Below are calculated values of the formation energy and volume per atom for 8 crystals that contain lanthanum. The method throughout was PBE+D3, run in CP2K 2026.2. No calculation was needed for the mean atomic mass, which is fixed by the formula.

| crystal | structure | mean atomic mass (u) | formation energy (eV/atom) | volume per atom (Å³) |
|---|---|---|---|---|
| La6ZnSiC2 | P4/mmm | 95 | −0.110 | 27.169 |
| LaB12 | Fm-3m | 21 | −0.190 | 8.444 |
| La6ZnPbC2 | P4/mmm | 113 | −0.220 | 28.083 |
| LaZn2 | Imma | 90 | −0.334 | 21.606 |
| LaLuSn6 | P4/mmm | 128 | −0.443 | 26.707 |
| LaGa3Cu | I-4m2 | 82 | −0.555 | 18.977 |
| LaAs | zinc blende | 107 | −1.050 | 39.119 |
| La2AlGaO6 | R-3 | 47 | −3.005 | 11.550 |

Taken across the table, the crystals with the higher mean atomic mass mostly show the larger volume per atom too. It does not hold for LaLuSn6 against LaAs: mean atomic mass 128 u against 107 u, but volume per atom 26.707 Å³ against 39.119 Å³, so the volume per atom of LaLuSn6 is smaller. Volume per atom runs from 8.444 Å³ for LaB12 up to 39.119 Å³ for LaAs.